# Calculated substitution energy and distance to the site's neighbours for point defects in crystals that contain chromium

Each of the 18 point defects in crystals that contain chromium in the table has its substitution energy and distance to the site's neighbours listed, as calculated with PET-OMat-S in UPET.

```
crystal,crystal structure,defect,substitution energy (eV),mean distance to neighbours (Å)
NbCrN,P4/nmm,"Sb-doped, cell of 24 atoms",5.0,2.407
Ti3CrN4,P4/mmm,"C-doped, cell of 32 atoms",1.6,2.107
Cr4AlCuS8,F-43m,"Cd-doped, cell of 28 atoms",1.6,2.622
NaCrS2,R-3m,"I-doped, cell of 28 atoms",1.4,2.786
TiCrCo4,F-43m,"W-doped, cell of 24 atoms",1.0,2.753
Cr3Ga,Pm-3n,"Zn-doped, cell of 32 atoms",0.9,2.559
Cr3Rh,Pm-3n,"Cu-doped, cell of 32 atoms",0.8,2.545
TiCrP,P-62m,"Nb-doped, cell of 27 atoms",0.7,2.707
Cr23C6,Fm-3m,"Mo-doped, cell of 29 atoms",0.7,2.160
Cr3Si,Fm-3m,"Mo-doped, cell of 32 atoms",0.6,2.551
Cr2CuSe4,spinel,"Fe-doped, cell of 28 atoms",0.4,2.405
Cr,bcc,"Mo-doped, cell of 32 atoms",0.4,2.517
Zr2CrB2,P4/mbm,"V-doped, cell of 30 atoms",0.3,2.528
TaV4Cr,F-43m,"Nb-doped, cell of 24 atoms",0.2,2.938
MgCr5Se8,F-43m,"Cl-doped, cell of 28 atoms",-0.4,2.620
Cr2WP3,P-6m2,"Nb-doped, cell of 24 atoms",-0.4,2.445
CrW2MoN4,P-3m1,"V-doped, cell of 32 atoms",-1.1,2.126
CrCuSnS4,Imma,"Hf-doped, cell of 28 atoms",-3.3,2.540
```

For the distance to the site's neighbours, the two ends of the table are C-doped Ti3CrN4 at 2.107 Å and Nb-doped TaV4Cr at 2.938 Å. We see no clear relation between the substitution energy and the distance to the site's neighbours here. For the 3 crystals that contain nitrogen, the mean distance to the site's neighbours is 2.213 Å. For all other crystals it is 2.578 Å. The defects are neutral, and their energies refer to atoms exchanged with the pure elements.